Calculated formation energy, shear modulus and minimum optical phonon frequency of crystals that contain molybdenum

With PBE+D3(BJ) in the unnamed plane-wave code, the formation energy, shear modulus and minimum optical phonon frequency were calculated for 11 crystals that contain molybdenum, and the table collects the results.

\begin{tabular}{lrrrr}
\hline
crystal & structure & formation energy (eV/atom) & shear modulus (GPa) & min. optical phonon at Γ (cm⁻¹) \\
\hline
WMoO4 & Cm & -1.90 & 58.92 & 192 \\
ReMoS4 & Pm & -0.72 & 38.93 & 133 \\
WMo3S8 & Pmm2 & -1.00 & 45.96 & 34 \\
MoTeSe & P-6m2 & -0.45 & 40.77 & 31 \\
ReW2MoS8 & Pmm2 & -0.84 & 43.82 & 31 \\
WMoTe4 & P-6m2 & -0.17 & 40.71 & 30 \\
WMoSe3S & Pmn2\_1 & -0.71 & 43.74 & 28 \\
WMoO4 & P-6m2 & -1.89 & 58.07 & 24 \\
ReMo3S8 & P-6m2 & -0.86 & 42.34 & 24 \\
Mo2Se3S & P-3m1 & -0.76 & 42.12 & 21 \\
WMoO4 & P-3m1 & -1.89 & 58.21 & 16 \\
\hline
\end{tabular}

No crystal in the table exceeds the formation energy of WMoTe4 (-0.17 eV/atom), and none falls below that of WMoO4 (Cm) (-1.90 eV/atom). The formation energy and the shear modulus tend to move in opposite directions across the table. A counterexample is MoTeSe, whose formation energy of -0.45 eV/atom is higher than the -0.72 eV/atom of ReMoS4, while its shear modulus, 40.77 GPa, is higher than the 38.93 GPa found for ReMoS4. Among the crystals, 3 contain oxygen. Their mean formation energy is -1.89 eV/atom, that of the others -0.69 eV/atom.